# Films with (010) faces, calculated ionisation energy and minimum direct gap

This table covers 15 films with (010) faces. Listed are ionisation energy and minimum direct gap, calculated at the r2SCAN level with the unnamed code.

```json
[
  {"crystal": "YSc3In3Bi2N9(010)", "crystal structure": "–", "film": "7 Å, Bi at the surface", "ionisation energy (eV)": 3.8, "minimum direct gap (eV)": 0.9},
  {"crystal": "Sc3AlN4(010)", "crystal structure": "C2/m", "film": "7.8 Å", "ionisation energy (eV)": 3.6, "minimum direct gap (eV)": 0.9},
  {"crystal": "AlGa2SbP2(010)", "crystal structure": "–", "film": "12 Å, Sb at the surface", "ionisation energy (eV)": 4.6, "minimum direct gap (eV)": 1.0},
  {"crystal": "AlGa2In2P5(010)", "crystal structure": "Cm", "film": "6.0 Å", "ionisation energy (eV)": 5.6, "minimum direct gap (eV)": 1.1},
  {"crystal": "YSc3Al2In3N9(010)", "crystal structure": "–", "film": "7 Å, Al at the surface", "ionisation energy (eV)": 4.8, "minimum direct gap (eV)": 1.4},
  {"crystal": "TiGeO4(010)", "crystal structure": "Cmmm", "film": "16.1 Å", "ionisation energy (eV)": 7.9, "minimum direct gap (eV)": 1.5},
  {"crystal": "AlGa4InN6(010)", "crystal structure": "Cm", "film": "4.9 Å", "ionisation energy (eV)": 5.9, "minimum direct gap (eV)": 1.6},
  {"crystal": "Ag2SiSe3(010)", "crystal structure": "Cmc2_1", "film": "10.8 Å", "ionisation energy (eV)": 5.5, "minimum direct gap (eV)": 1.6},
  {"crystal": "AlGaIn2Sb4(010)", "crystal structure": "Cm", "film": "4.5 Å", "ionisation energy (eV)": 5.1, "minimum direct gap (eV)": 1.7},
  {"crystal": "Li2PdO2(010)", "crystal structure": "Immm", "film": "7.6 Å", "ionisation energy (eV)": 4.2, "minimum direct gap (eV)": 1.7},
  {"crystal": "AlGaInP3(010)", "crystal structure": "Imm2", "film": "4.0 Å", "ionisation energy (eV)": 5.7, "minimum direct gap (eV)": 2.1},
  {"crystal": "MgZnO2(010)", "crystal structure": "Pmc2_1", "film": "5.6 Å", "ionisation energy (eV)": 5.4, "minimum direct gap (eV)": 2.5},
  {"crystal": "ZrO2(010)", "crystal structure": "P2_1/c", "film": "7.9 Å", "ionisation energy (eV)": 3.8, "minimum direct gap (eV)": 2.5},
  {"crystal": "SiGeO4(010)", "crystal structure": "Cmmm", "film": "9.2 Å", "ionisation energy (eV)": 7.9, "minimum direct gap (eV)": 2.8},
  {"crystal": "La3LuO6(010)", "crystal structure": "Cm", "film": "3.8 Å", "ionisation energy (eV)": 4.3, "minimum direct gap (eV)": 3.3}
]
```

In this table, ionisation energy and minimum direct gap show no clear relation. The 6 crystals that contain oxygen have a mean minimum direct gap of 2.4 eV. The others average 1.4 eV. The ionisation energy of AlGa2In2P5(010) is 5.6 eV, close to 5.7 eV for AlGaInP3(010). Their minimum direct gap values, 1.1 eV and 2.1 eV, are clearly apart.